Calculations with PBEsol in VASP supply the Poisson's ratio, elastic constant C11, Young's modulus and band gap of the 7 crystals of space group R3 gathered in the following table. Measured band gaps are usually larger than those calculated with PBEsol.

| crystal | Poisson's ratio | C11 (GPa) | Young's modulus (GPa) | band gap (eV) |
|---|---|---|---|---|
| Co3IrSi3Ge | 0.3156 | 357.6 | 259.3 | 0.000 |
| Co3PtSi4 | 0.3328 | 351.9 | 235.1 | 0.000 |
| ScAl2BiO6 | 0.2601 | 349.6 | 242.5 | 2.906 |
| Cd2GeSnO6 | 0.2959 | 329.8 | 206.6 | 0.827 |
| YScAlInO6 | 0.2930 | 321.4 | 207.7 | 3.388 |
| Y3AlO6 | 0.3003 | 295.9 | 183.8 | 4.571 |
| Li2TaBiO6 | 0.2193 | 213.1 | 199.6 | 1.606 |

Similar in elastic constant C11 (351.9 GPa and 349.6 GPa), the crystals Co3PtSi4 and ScAl2BiO6 nonetheless differ markedly in band gap, at 0.000 eV and 2.906 eV. As a rule, the band gap tends to be smaller where the elastic constant C11 is higher.

One exception is YScAlInO6: its elastic constant C11 is higher than that of Li2TaBiO6 (321.4 GPa against 213.1 GPa), yet its band gap, 3.388 eV, is larger than that of Li2TaBiO6, 1.606 eV. The 3 crystals that contain aluminium have a mean band gap of 3.622 eV, the others one of 0.608 eV.